Here we summarize vdW-DF-C09 calculations in SIESTA of the density of states near the Fermi level and mean nearest-neighbour distance for 16 crystals that contain antimony.

| crystal | DOS within 0.2 eV of the Fermi level (states/eV per atom) | mean nearest-neighbour distance (Å) |
|---|---|---|
| Ga2In2Sb3As (R3m) | 0.07 | 2.678 |
| GaInSbAs (R3m) | 0.10 | 2.633 |
| LaTi2SbO6 (Cm) | 0.17 | 2.041 |
| GaBSbN (Pmm2) | 0.26 | 1.800 |
| InBSbN (Pmm2) | 0.29 | 1.861 |
| In2Cu3Sb (Amm2) | 0.34 | 2.654 |
| InGeSbSe4 (R3m) | 0.37 | 2.710 |
| AlSbAsP (R3m) | 0.40 | 2.402 |
| Ni3Sn3Sb (Cm) | 0.44 | 2.583 |
| PdSb (NiAs type) | 0.46 | 2.763 |
| InSbTe2S (Cm) | 0.48 | 2.818 |
| InSb (P4/mmm) | 0.53 | 3.052 |
| GaSb (rock salt) | 0.58 | 2.887 |
| NiSb2Te4 (R-3m) | 0.69 | 2.870 |
| Cd3SbAs (Pm-3m) | 0.87 | 2.787 |
| Y3Sc3FeSb2 (Amm2) | 1.01 | 2.855 |

The mean nearest-neighbour distance spans from 1.800 Å for GaBSbN to 3.052 Å for InSb. On the whole, a higher density of states near the Fermi level goes with a larger mean nearest-neighbour distance, but not in every case. One exception is InBSbN, with a density of states near the Fermi level of 0.29 states/eV per atom and a mean nearest-neighbour distance of 1.861 Å, compared with Ga2In2Sb3As, with a density of states near the Fermi level of 0.07 states/eV per atom and a mean nearest-neighbour distance of 2.678 Å. Its density of states near the Fermi level is higher, but its mean nearest-neighbour distance is smaller. A second exception is Cd3SbAs against InSb: Cd3SbAs has the higher density of states near the Fermi level (0.87 states/eV per atom against 0.53 states/eV per atom), yet its mean nearest-neighbour distance of 2.787 Å is smaller than the 3.052 Å of InSb.

Whether all of these crystals can actually be made is not something these calculations tell us. Some exist only on paper.